# Table of Fermi velocities for crystals that contain hafnium

The 9 crystals that contain hafnium in this table are compared by Fermi velocities. The calculations used PBE and were run in GPAW 26.7.0. The structures were not relaxed with the method used here but were obtained earlier with PBEsol. Unlike the calculated properties, the mean atomic mass requires nothing beyond the formula.

| crystal | mean Fermi velocity (×10⁵ m/s) | mean atomic mass (u) |
|---|---|---|
| ZrHfN2 (R3m) | 6.32 | 74.4 |
| ZrHfSiC (P4/mmm) | 4.31 | 77.5 |
| ZrHf3 (Pmm2) | 3.33 | 156.7 |
| HfN (rock salt) | 10.88 | 96.2 |
| SrHfBr2 (P-3m1) | 3.13 | 106.5 |
| HfAu2 (I4/mmm) | 2.94 | 190.8 |
| Hf3Nb (Pmm2) | 3.45 | 157.1 |
| HfWC (P3m1) | 2.24 | 124.8 |
| HfVN2 (P-6m2) | 3.86 | 64.4 |

Sorted by Fermi velocity, the crystals fall roughly into the reverse order by mean atomic mass. A higher Fermi velocity usually comes with a lower mean atomic mass. HfN and HfVN2 run against this tendency. Although the Fermi velocity of HfN is higher, 10.88 ×10⁵ m/s as against 3.86 ×10⁵ m/s, its mean atomic mass (96.2 u) is higher than that of HfVN2 (64.4 u). The mean Fermi velocity is 7.02 ×10⁵ m/s for the 3 crystals that contain nitrogen and 3.23 ×10⁵ m/s for all others.